The table lists the change in volume per atom, density of states near the Fermi level and distance to the site's neighbours of 11 point defects in crystals that contain gold. All values were calculated with PBEsol in VASP.

```json
[
  {"crystal": "AuSn", "crystal structure": "NiAs type", "defect": "12.5% Al", "change in volume (%)": -2.5, "DOS within 0.4 eV of the Fermi level (states/eV per atom)": 0.34, "mean distance to neighbours (Å)": 2.6836},
  {"crystal": "In2Ag9Au", "crystal structure": "P4/mmm", "defect": "11.1% Pt", "change in volume (%)": -1.5, "DOS within 0.4 eV of the Fermi level (states/eV per atom)": 0.32, "mean distance to neighbours (Å)": 2.8828},
  {"crystal": "AuSb2", "crystal structure": "Pa-3", "defect": "12.5% Sn", "change in volume (%)": -0.5, "DOS within 0.4 eV of the Fermi level (states/eV per atom)": 0.40, "mean distance to neighbours (Å)": 2.7893},
  {"crystal": "InAuSn2", "crystal structure": "P-6m2", "defect": "12.5% Zn", "change in volume (%)": -0.4, "DOS within 0.4 eV of the Fermi level (states/eV per atom)": 0.45, "mean distance to neighbours (Å)": 2.8453},
  {"crystal": "AgAuPd2Sn2", "crystal structure": "P-3m1", "defect": "Zn-doped, cell of 36 atoms", "change in volume (%)": -0.2, "DOS within 0.4 eV of the Fermi level (states/eV per atom)": 0.30, "mean distance to neighbours (Å)": 2.9509},
  {"crystal": "AgAu2", "crystal structure": "Immm", "defect": "5.56% Ga", "change in volume (%)": -0.2, "DOS within 0.4 eV of the Fermi level (states/eV per atom)": 0.30, "mean distance to neighbours (Å)": 2.8584},
  {"crystal": "CuAu2Sn3", "crystal structure": "P-3m1", "defect": "25% Ag", "change in volume (%)": -0.1, "DOS within 0.4 eV of the Fermi level (states/eV per atom)": 0.35, "mean distance to neighbours (Å)": 2.7934},
  {"crystal": "AuPt3", "crystal structure": "Cmmm", "defect": "4.17% Ag", "change in volume (%)": 0.3, "DOS within 0.4 eV of the Fermi level (states/eV per atom)": 1.04, "mean distance to neighbours (Å)": 2.8090},
  {"crystal": "Ti3Au", "crystal structure": "Pm-3n", "defect": "25% Ag", "change in volume (%)": 0.4, "DOS within 0.4 eV of the Fermi level (states/eV per atom)": 1.12, "mean distance to neighbours (Å)": 2.8310},
  {"crystal": "AgAu3", "crystal structure": "Cu3Au type", "defect": "Cd-doped, cell of 32 atoms", "change in volume (%)": 0.5, "DOS within 0.4 eV of the Fermi level (states/eV per atom)": 0.30, "mean distance to neighbours (Å)": 2.8968},
  {"crystal": "Au2Bi", "crystal structure": "cubic Laves", "defect": "25% Cd", "change in volume (%)": 2.9, "DOS within 0.4 eV of the Fermi level (states/eV per atom)": 0.33, "mean distance to neighbours (Å)": 2.8412}
]
```

The table shows a trend. Where the distance to the site's neighbours is larger, the density of states near the Fermi level is mostly lower. One exception is Ti3Au with 25% Ag. It has a larger distance to the site's neighbours than AuSn with 12.5% Al (2.8310 Å against 2.6836 Å), but its density of states near the Fermi level is higher (1.12 states/eV per atom against 0.34 states/eV per atom). Compare Ti3Au with 25% Ag (distance to the site's neighbours 2.8310 Å, density of states near the Fermi level 1.12 states/eV per atom) with Au2Bi with 25% Cd (distance to the site's neighbours 2.8412 Å, density of states near the Fermi level 0.33 states/eV per atom). The distance to the site's neighbours is close, the density of states near the Fermi level is clearly different.